I ran SCAN calculations in VASP on 12 films that contain tellurium, and the table below collects their minimum direct gap and electron affinity. The crystal structures were relaxed beforehand with PBE.

```
crystal            crystal structure                     film  minimum direct gap (eV)  electron affinity (eV)
HgTe(110)                zinc blende                    9.4 Å                    0.579                     4.5
Mg4TeSe3(11-20)                  R3m                   10.8 Å                    2.684                     3.3
GeTe(11-20)                      R3m                   16.9 Å                    0.729                     4.2
KInTe2(101)                   I4/mcm                   11.3 Å                    1.636                     3.5
Na2Li4Te3(111)                     –  11 Å, Na at the surface                    2.052                     0.8
Li4In2Te3(111)                     –  11 Å, In at the surface                    2.311                     2.8
Cd6Te5Se(10-10)                 P31m                    6.9 Å                    1.941                     3.8
Sc2GeTe4(100)                  I-4m2                    8.9 Å                    0.657                     4.2
Mg6Te2SeS3(10-10)               P31m                   19.2 Å                    2.907                     3.3
Cd3Te2Se(10-10)                    –  12 Å, Se at the surface                    1.346                     4.4
Cd5Te4S(11-20)                   R3m                    6.9 Å                    1.701                     3.9
Zn2Cd3TeSe4(010)                  Cm                    6.5 Å                    1.861                     4.0
```

The largest minimum direct gap in the table belongs to Mg6Te2SeS3(10-10), at 2.907 eV, and the smallest to HgTe(110), at 0.579 eV. Crystals with a larger minimum direct gap mostly have a smaller electron affinity, though not in every case. Compare Mg6Te2SeS3(10-10) with Na2Li4Te3(111): Mg6Te2SeS3(10-10) has the larger minimum direct gap (2.907 eV versus 2.052 eV), but an electron affinity (3.3 eV) that is larger than that of Na2Li4Te3(111) (0.8 eV). Zn2Cd3TeSe4(010) compared with KInTe2(101) is a further case. Its minimum direct gap is larger (1.861 eV vs. 1.636 eV), and its electron affinity is nevertheless larger (4.0 eV vs. 3.5 eV).